Computed maximum shift of a host atom and outward shift of the neighbours of point defects in crystals that contain nickel

For 17 point defects in crystals that contain nickel I ran PET-OMat-S calculations in UPET 0.3.1. The table gives the resulting maximum shift of a host atom and outward shift of the neighbours.

```
crystal     crystal structure                                                                     defect  max. shift of a host atom (Å)  mean outward shift of neighbours (Å)
Al5Ni                    P2/m               Ni-on-Al antisite (next to 10 Al and 2 Ni), cell of 36 atoms                          0.572                                  −0.1
NiRuGe4                  R-3m                                               Ni vacancy, cell of 23 atoms                          0.302                                   0.0
Ni4SiGe                Pmn2_1                          Si-on-Ni antisite (site 4 of 4), cell of 24 atoms                          0.299                                   0.0
NiP2O6                   C2/c                                 Ni vacancy (site 2 of 2), cell of 35 atoms                          0.277                                   0.1
Ni3SO6                     R3                                 Ni vacancy (site 1 of 3), cell of 39 atoms                          0.276                                   0.0
CoNiSi4                  Imma                                 Ni vacancy (site 2 of 2), cell of 23 atoms                          0.274                                   0.0
Mg3HfNi8                  R3m         Ni-on-Mg antisite (next to 3 Hf, 1 Mg and 12 Ni), cell of 36 atoms                          0.172                                   0.0
MnNi6O8                  R-3m                                 Ni vacancy (site 2 of 2), cell of 29 atoms                          0.152                                   0.1
HfNi5                   F-43m                         Hf-on-Ni antisite (16-fold site), cell of 24 atoms                          0.151                                   0.0
CoNiPt                   I4mm                                        Pt-on-Co antisite, cell of 27 atoms                          0.105                                   0.1
MnNiP                   P-62m                                               Ni vacancy, cell of 26 atoms                          0.103                                  −0.1
La2ZnNiSb4              P-4m2                          Zn-on-Sb antisite (site 2 of 3), cell of 32 atoms                          0.095                                   0.0
Ni2Pt                    Immm                                        Pt-on-Ni antisite, cell of 27 atoms                          0.082                                   0.0
YNiBi                   I-4m2  Y-on-Bi antisite, +2% biaxial strain in the (001) plane, cell of 24 atoms                          0.071                                  −0.1
NiTeSe                   P3m1                                        Se-on-Te antisite, cell of 27 atoms                          0.053                                   0.0
AlCoNiCu                I-4m2                                               Ni vacancy, cell of 31 atoms                          0.051                                   0.0
ScNi2             cubic Laves                                               Ni vacancy, cell of 23 atoms                          0.025                                   0.0
```

The maximum shift of a host atom ranges from 0.025 Å for the Ni vacancy in ScNi2 to 0.572 Å for the Ni-on-Al antisite in Al5Ni. The outward shift of the neighbours does not track the maximum shift of a host atom here, as far as I can see. The maximum shift of a host atom hardly differs between the Ni vacancy in MnNi6O8 (0.152 Å) and the Hf-on-Ni antisite in HfNi5 (0.151 Å). The outward shift of the neighbours does: 0.1 Å against 0.0 Å.